## Crystals that contain zirconium: band gaps

11 crystals that contain zirconium listed. Their band gaps were calculated with TASK, run in GPAW 26.7.0. Relaxation was done separately, with HSE06. Mean atomic mass was taken from the chemical formula. No calculation involved.

<table>
<tr><th>crystal</th><th>structure</th><th>band gap (eV)</th><th>mean atomic mass (u)</th></tr>
<tr><td>ZrSiO4</td><td>I4_1/amd</td><td>6.0</td><td>31</td></tr>
<tr><td>SrSc2ZrO6</td><td>P4/mmm</td><td>2.1</td><td>36</td></tr>
<tr><td>ZrSiGeSnO8</td><td>I-4m2</td><td>4.7</td><td>37</td></tr>
<tr><td>ZrZnO3</td><td>I4/mcm</td><td>2.1</td><td>41</td></tr>
<tr><td>Zr2HfTiO8</td><td>Cmm2</td><td>3.5</td><td>45</td></tr>
<tr><td>ZrSnO4</td><td>Pmmn</td><td>3.5</td><td>46</td></tr>
<tr><td>Zr2HfSiC4</td><td>P3m1</td><td>1.3</td><td>55</td></tr>
<tr><td>BaZrN2</td><td>P4/nmm</td><td>1.9</td><td>64</td></tr>
<tr><td>ZrSiSe4</td><td>I4_1/amd</td><td>1.7</td><td>73</td></tr>
<tr><td>Zr3Mn3Ir3SiGe2</td><td>Imm2</td><td>0.9</td><td>99</td></tr>
<tr><td>ZrMnIrGe</td><td>F-43m</td><td>0.8</td><td>103</td></tr>
</table>

For band gap, ZrSiO4 is at the top with 6.0 eV and ZrMnIrGe at the bottom with 0.8 eV. Crystals with a larger band gap mostly have a lower mean atomic mass. Not without exceptions. Not all pairs follow. For Zr2HfTiO8, band gap is 3.5 eV and mean atomic mass is 45 u. For SrSc2ZrO6, band gap is 2.1 eV and mean atomic mass is 36 u. So the larger band gap comes with the higher mean atomic mass here. A further exception is ZrSnO4 versus ZrZnO3. ZrSnO4 has band gap 3.5 eV and mean atomic mass 46 u. ZrZnO3 has band gap 2.1 eV and mean atomic mass 41 u. The larger band gap goes with the higher mean atomic mass here too. Of these crystals, 6 contain oxygen. Their band gaps average 3.6 eV, against 1.3 eV for the others.